# Overview of distance to the site's neighbours and change in volume per atom in point defects in crystals that contain tin

This table lists the distance to the site's neighbours and change in volume per atom of 12 point defects in crystals that contain tin, as calculated with PBE+D3(BJ) in VASP 6.6.1.

```
crystal      crystal structure                      defect  mean distance to neighbours (Å)  change in volume (%)
SnS2                     Fd-3m                      25% Al                            2.428                −5.729
GeSn3Se8                 P-3m1   V-doped, cell of 36 atoms                            2.512                −2.690
TiSnSe4                   P3m1   V-doped, cell of 24 atoms                            2.557                −0.905
MoSnS4                   P-6m2                    11.1% In                            2.580                −0.172
HfTiSn2S8                 P3m1  In-doped, cell of 36 atoms                            2.600                −1.018
Sn2Se3S                  P-3m1                    8.33% Nb                            2.609                −0.542
Pt2SnSe6                 P-3m1   S-doped, cell of 36 atoms                            2.612                −0.394
TiSnS4                   P-3m1                    6.25% Cl                            2.702                −0.137
SnSeS                       Cm                      25% Bi                            2.790                 2.398
PtSnSe2S2                 P3m1                      25% Bi                            2.802                 2.970
SnBi2Sb2Te7              P-3m1                    16.7% Si                            2.917                −1.935
PtSn3S8                   C2/m  Sb-doped, cell of 24 atoms                            2.930                 1.262
```

The largest distance to the site's neighbours in the table belongs to Sb-doped PtSn3S8 (2.930 Å), the smallest to SnS2 with 25% Al (2.428 Å). Crystals with a larger change in volume per atom mostly have a larger distance to the site's neighbours as well.

Against the tendency, MoSnS4 with 11.1% In has a larger change in volume per atom than SnBi2Sb2Te7 with 16.7% Si (−0.172 % against −1.935 %) and still a distance to the site's neighbours that is smaller, 2.580 Å against 2.917 Å. The 3 crystals that contain platinum have a mean distance to the site's neighbours of 2.781 Å, the others one of 2.633 Å.